For 11 crystals of space group P-3m1 that contain selenium, the maximum atomic spin moment and volume per atom were calculated with rev-vdW-DF2 in VASP. The values are given below. Values of mean atomic mass follow directly from the chemical formula.

\begin{tabular}{lrrr}
\hline
crystal & max. spin moment of an atom (μB) & volume per atom (Å³) & mean atomic mass (u) \\
\hline
CrPtSe4 & 2.711 & 20.5 & 94 \\
VPt2Se6 & 1.452 & 20.8 & 102 \\
VPtSe4 & 1.378 & 20.8 & 94 \\
VPtSe2S2 & 1.320 & 19.4 & 78 \\
Zr2VSe6 & 1.282 & 23.2 & 79 \\
Hf2VSe6 & 1.274 & 23.2 & 98 \\
HfVSe4 & 1.211 & 22.3 & 91 \\
V3SnSe8 & 1.146 & 21.7 & 75 \\
ZrVSe2S2 & 1.093 & 21.2 & 61 \\
VSn3Se8 & 1.040 & 24.5 & 87 \\
TiPtTe2Se2 & 0.273 & 24.0 & 109 \\
\hline
\end{tabular}

A larger maximum atomic spin moment tends to go with a smaller volume per atom, though not in every case. Zr2VSe6 and ZrVSe2S2 run against this. Zr2VSe6 has the larger maximum atomic spin moment (1.282 μB against 1.093 μB), but its volume per atom, 23.2 Å³, is larger than the 21.2 Å³ of ZrVSe2S2. A further exception is found for VPt2Se6 and VPtSe2S2: VPt2Se6 has the larger maximum atomic spin moment (1.452 μB against 1.320 μB), yet its volume per atom is larger than that of VPtSe2S2 (20.8 Å³ against 19.4 Å³). Of all entries, the volume per atom is largest for VSn3Se8, at 24.5 Å³, and smallest for VPtSe2S2, at 19.4 Å³. Calculations of this kind do not show whether all of these crystals can be made. Some of them exist only on paper.